Results for crystals of space group P-3m1: volume per atom, minimum optical phonon frequency and shear modulus

We calculated the volume per atom, minimum optical phonon frequency and shear modulus of 18 crystals of space group P-3m1 with SevenNet-0, using SevenNet, and collect the results here. Unlike the other columns, the mean atomic mass is taken from the formula rather than calculated.

```
crystal,volume per atom (Å³),min. optical phonon at Γ (cm⁻¹),mean atomic mass (u),shear modulus (GPa)
Ni2RuSi6,14.0,40,43.00,12.3
CaCu2Se2,19.9,44,65.02,13.0
ScGaAu2S4,22.5,27,79.61,18.8
SnSiO4,22.5,-249,35.13,25.9
Ca2PbF6,15.2,67,44.59,28.6
Ti4V2CN,13.3,46,39.92,46.9
Mg3SO2,12.2,145,22.83,53.2
Hf2VCN2,11.1,92,74.66,65.4
Nb2VCN2,10.5,84,46.13,76.2
CrWMo2N4,9.9,-74,60.47,84.0
Zr7VN8,12.3,66,50.10,90.5
Nb4CN3,11.4,75,53.21,93.8
BaSr2Hf3O9,14.4,-101,66.14,94.3
Hf2TiCN2,11.3,101,74.15,128.4
ScHf2C3,12.8,102,72.99,135.7
VWN2,9.5,25,65.70,136.4
HfTi2C3,11.1,132,51.71,141.1
VMo2N3,9.7,70,47.48,142.9
```

The shear modulus spans from 12.3 GPa for Ni2RuSi6 to 142.9 GPa for VMo2N3. On the whole, a higher shear modulus goes with a smaller volume per atom, but not in every case. One exception is ScHf2C3, with a shear modulus of 135.7 GPa and a volume per atom of 12.8 Å³, compared with Nb2VCN2, with a shear modulus of 76.2 GPa and a volume per atom of 10.5 Å³. Its shear modulus is higher, but its volume per atom is larger. The table lists imaginary phonon frequencies as negative numbers. A structure with any of these is not stable in the form shown.